For 11 crystals of space group I-4m2, the minimum direct gaps were calculated with HSE06@PBE using GPAW, and the results are given below. Geometries were taken from a prior relaxation with PBEsol. Mean atomic masses come from the formulas, not from the calculations.

| crystal | minimum direct gap (eV) | mean atomic mass (u) |
|---|---|---|
| Al2GaAsP2 | 2.46 | 43 |
| Al2InP3 | 2.54 | 44 |
| Al2GaSbP2 | 1.74 | 51 |
| Al2InAs3 | 1.77 | 66 |
| AlB2PN2 | 2.17 | 18 |
| AlB2As3 | 1.38 | 46 |
| Al2BAs3 | 1.57 | 48 |
| Al2InN3 | 2.91 | 35 |
| NbGaO4 | 4.05 | 38 |
| Ga2InAsP2 | 1.56 | 65 |
| Al3BiAs2 | 1.27 | 73 |

Of all entries, NbGaO4 has the largest minimum direct gap (4.05 eV) and Al3BiAs2 the smallest (1.27 eV). Where the mean atomic mass is higher, the minimum direct gap is mostly smaller. Al2InAs3 and AlB2As3 go against this tendency. The mean atomic mass of Al2InAs3 is higher (66 u against 46 u), yet its minimum direct gap is larger: 1.77 eV against 1.38 eV. Al2InP3 compared with AlB2PN2 gives a second exception. Its mean atomic mass is higher (44 u against 18 u), and its minimum direct gap is nevertheless larger (2.54 eV against 2.17 eV). The series Al2InN3 2.91 eV, Al2InP3 2.54 eV, Al2InAs3 1.77 eV shows the minimum direct gap falling at every step down the group.